Calculated values of elastic constant C33 and shear modulus are reported here for 7 crystals of space group P-6m2. All calculations used PET-OMat-S as implemented in UPET.

<table>
<tr><th>crystal</th><th>C33 (GPa)</th><th>shear modulus (GPa)</th></tr>
<tr><td>Al2Ga2Ni7</td><td>284.68</td><td>52.29</td></tr>
<tr><td>Sr2AgAuSb2</td><td>49.67</td><td>24.94</td></tr>
<tr><td>CaLiGa</td><td>32.53</td><td>14.50</td></tr>
<tr><td>DyFeCo4</td><td>249.34</td><td>58.98</td></tr>
<tr><td>Co3Pd</td><td>318.60</td><td>81.98</td></tr>
<tr><td>Ni2HgSn</td><td>199.31</td><td>45.21</td></tr>
<tr><td>TiTaN2</td><td>570.38</td><td>148.22</td></tr>
</table>

The data show a tendency for shear modulus to increase with elastic constant C33: entries with a higher elastic constant C33 mostly have a higher shear modulus. Compared with DyFeCo4, Al2Ga2Ni7 has a higher elastic constant C33 (284.68 GPa against 249.34 GPa) but a lower shear modulus (52.29 GPa against 58.98 GPa), contrary to the tendency. Of all entries, TiTaN2 shows the highest shear modulus (148.22 GPa) and CaLiGa the lowest (14.50 GPa).